## Formation energies for crystals of three elements

For 8 crystals of three elements I ran PBEsol calculations in VASP. The table gives the resulting formation energies. The mean atomic mass follows from the formula alone.

| crystal | structure | mean atomic mass (u) | formation energy (eV/atom) |
|---|---|---|---|
| Sc2ZnO4 | R3m | 31.3 | −2.971 |
| Hg8Te7S | Pmmm | 158.1 | −0.051 |
| YZrAg6 | R-3m | 103.4 | −0.124 |
| ZrHfSe4 | I-4m2 | 97.6 | −1.179 |
| GeSnC3 | Cm | 45.5 | 1.013 |
| HfNiPb5 | P4/mmm | 181.9 | 0.223 |
| Sc4In2O9 | Cm | 36.9 | −2.910 |
| Ca4Mg7Zn | Amm2 | 33.0 | −0.127 |

- The mean atomic mass and the formation energy tend to rise together in this table.
- Compare Hg8Te7S and GeSnC3. The mean atomic mass of Hg8Te7S is higher (158.1 u against 45.5 u), but its formation energy, −0.051 eV/atom, is lower than that of GeSnC3, 1.013 eV/atom.
- The formation energy is highest for GeSnC3, with 1.013 eV/atom, and lowest for Sc2ZnO4, with −2.971 eV/atom.